Longitudinal speed of sound, Debye temperature and bulk modulus for a set of crystals that contain sulfur

Calculated values of longitudinal speed of sound, Debye temperature and bulk modulus are reported here for 9 crystals that contain sulfur. All calculations used SevenNet-l3i5 as implemented in SevenNet 0.13.0.

```
crystal             longitudinal speed of sound (km/s)  elastic Debye temperature (K)  bulk modulus (GPa)
CaMg4PbS6O24 (P-3)                                 5.2                          437.2                43.2
CaHfSO2 (P4/mmm)                                   6.0                          436.6               113.2
GePbSeS (P4/mmm)                                   3.9                          245.8                56.1
Gd2SeS (R-3m)                                      3.9                          236.3                74.0
PbSO4 (Pmn2_1)                                     3.1                          234.4                28.5
Cd2TeS (P4/mmm)                                    3.9                          227.0                61.6
CsLuSeS (P2_1/m)                                   3.4                          207.6                38.3
Pb2SeS (P4/mmm)                                    3.2                          187.9                49.0
MgHg2SeS2 (P3m1)                                   3.3                          178.1                45.5
```

A higher longitudinal speed of sound mostly goes with a higher Debye temperature in this table. CsLuSeS and PbSO4 do not follow this tendency. CsLuSeS has the higher longitudinal speed of sound (3.4 km/s against 3.1 km/s), but its Debye temperature is lower (207.6 K against 234.4 K).